Formation energy, maximum zone-centre phonon frequency without LO shift, minimum optical phonon frequency and volume per atom of crystals that contain palladium from calculation

Calculations with MACE-MPA-0 in MACE supply the formation energy, maximum zone-centre phonon frequency without LO shift, minimum optical phonon frequency and volume per atom of 9 crystals that contain palladium, and the table collects the results.

| crystal | structure | formation energy (eV/atom) | max. phonon at Γ, no LO shift (cm⁻¹) | min. optical phonon at Γ (cm⁻¹) | volume per atom (Å³) |
|---|---|---|---|---|---|
| PdRuOs4 | Cmme | 0.590 | 185.4 | -201 | 14.908 |
| Pd5PtGe3 | Amm2 | -0.528 | 231.5 | 53 | 15.569 |
| Co3Pd | Imm2 | 0.081 | 245.2 | 100 | 12.185 |
| Co2Pd | CdI2 type | 0.081 | 251.4 | 96 | 12.651 |
| HfPd4Si | Pmmn | -0.654 | 288.7 | -111 | 15.821 |
| Ni3PdSi8 | P4/mmm | -0.303 | 321.0 | 27 | 14.202 |
| CoPd2RuSi8 | P4mm | -0.284 | 349.9 | -28 | 15.140 |
| FePdB | Ima2 | -0.070 | 418.5 | -158 | 10.602 |
| BaPdO3 | P6_3/mmc | -1.543 | 545.0 | -76 | 15.422 |

Crystals with a higher formation energy tend to have a smaller volume per atom, although this is a tendency rather than a strict rule. A counterexample is provided by PdRuOs4, whose formation energy of 0.590 eV/atom is higher than the -0.070 eV/atom of FePdB, while its volume per atom (14.908 Å³) is nevertheless larger than the 10.602 Å³ of FePdB. HfPd4Si stands out with a volume per atom of 15.821 Å³, the largest in the table, while the volume per atom of FePdB, at 10.602 Å³, is the smallest. By convention, imaginary phonon frequencies are written in the table as negative numbers, and a structure that has them is not stable in the form shown.